For 7 crystals that contain calcium, the effective electron mass and band gap were calculated with PBE using CP2K and are given below. The structures used here were obtained from an earlier relaxation with PBEsol. Unlike the other columns, the mean atomic mass comes directly from the formula, not from the calculations. Measured band gaps are typically larger than those obtained with PBE.

| crystal | structure | electron mass (mₑ) | mean atomic mass (u) | band gap (eV) |
|---|---|---|---|---|
| Sr2Ca2SiGe | Pmn2_1 | 0.2 | 59 | 0.389 |
| Sr2CaSn3O9 | P4/mmm | 0.2 | 48 | 1.266 |
| Ca4As2O | I4/mmm | 0.2 | 47 | 1.177 |
| BaCaZr2O6 | Pm | 0.6 | 46 | 3.120 |
| BaCaTiSnO6 | I-4 | 0.7 | 44 | 2.930 |
| CaCdMo2O8 | I-4 | 1.1 | 39 | 2.684 |
| Ca2TiMnO6 | Fm-3m | 0.5 | 28 | 1.052 |

In most cases, the effective electron mass is larger where the band gap is larger. The trend does not hold for Sr2CaSn3O9 and Ca2TiMnO6. Although the band gap of Sr2CaSn3O9 is larger (1.266 eV versus 1.052 eV), its effective electron mass, 0.2 mₑ, is smaller than that of Ca2TiMnO6, 0.5 mₑ. Likewise, BaCaZr2O6 combines a larger band gap than CaCdMo2O8 (3.120 eV vs. 2.684 eV) with a smaller effective electron mass (0.6 mₑ vs. 1.1 mₑ). BaCaZr2O6 has the largest band gap in the table at 3.120 eV, while Sr2Ca2SiGe has the smallest at 0.389 eV.